Density and mean nearest-neighbour distance for crystals of three elements

Each of the 9 crystals of three elements below appears with its density and mean nearest-neighbour distance, computed with PBE+D3 in SIESTA.

| crystal | density (g/cm³) | mean nearest-neighbour distance (Å) |
|---|---|---|
| ZnAl2O4 (spinel) | 4.5 | 1.9350 |
| Ga3In2N5 (C2) | 6.3 | 2.0139 |
| LaAlO3 (Imma) | 6.5 | 2.0260 |
| SnNCl (P3m1) | 5.0 | 2.3437 |
| Zn7Se2S5 (I-4m2) | 4.4 | 2.3735 |
| AlIn2As3 (P3m1) | 4.9 | 2.5686 |
| RbGaS2 (C2/c) | 3.1 | 2.6042 |
| ZnGa2Te4 (Aem2) | 5.6 | 2.6495 |
| InAlSb2 (R3m) | 4.9 | 2.7255 |

Sorting the entries by density gives no recognizable pattern in the mean nearest-neighbour distance. Of all entries, LaAlO3 has the highest density (6.5 g/cm³) and RbGaS2 the lowest (3.1 g/cm³).